Band gap and volume per atom across crystals that contain iodine

What the table holds is the band gap and volume per atom of 9 crystals that contain iodine, and every value comes from an r2SCAN calculation run in GPAW.

```
crystal             band gap (eV)  volume per atom (Å³)
KI (CsCl type)              4.051                 39.52
CaI2 (Pnnm)                 3.978                 41.90
Na2AgI3 (P-3m1)             3.130                 32.04
CsPbI3 (Cmcm)               2.742                 47.00
Zn2PI (P3m1)                1.252                 26.11
InI (zinc blende)           2.221                 59.71
LiI (wurtzite)              5.042                 33.31
Cs2InAuI6 (P4/mmm)          0.000                 42.14
Lu3C2I (P-3m1)              0.699                 19.25
```

Knowing the band gap of one of these crystals wouldn't let us guess its volume per atom with any confidence.